**Crystals of three elements compared by formation energy and c-axis product of resistivity and mean free path**

For 6 crystals of three elements we calculated the formation energy and c-axis product of resistivity and mean free path with PBEsol, using VASP. The results are collected in the table below.

```
crystal   structure  formation energy (eV/atom)  c-axis product of resistivity and mean free path (×10⁻¹⁶ Ω m²)
Cu2AgRu        P3m1                      0.2864                                                           12.52
Co2NiSi3     P4/mmm                     -0.4909                                                           14.78
In2AuPd2       P3m1                     -0.4027                                                           17.01
AlCo2Si2      P-3m1                     -0.6246                                                           20.86
ZrNbN          P3m1                     -1.1750                                                           22.94
Nb2AsP        P-6m2                     -0.9197                                                           32.18
```

In most rows, a higher formation energy is paired with a smaller c-axis product of resistivity and mean free path. Treat this as a tendency, not a rule. In2AuPd2 and Co2NiSi3 go against this tendency. The formation energy of In2AuPd2 (-0.4027 eV/atom) is higher than that of Co2NiSi3 (-0.4909 eV/atom), yet its c-axis product of resistivity and mean free path (17.01 ×10⁻¹⁶ Ω m²) is larger than the c-axis product of resistivity and mean free path of Co2NiSi3 (14.78 ×10⁻¹⁶ Ω m²).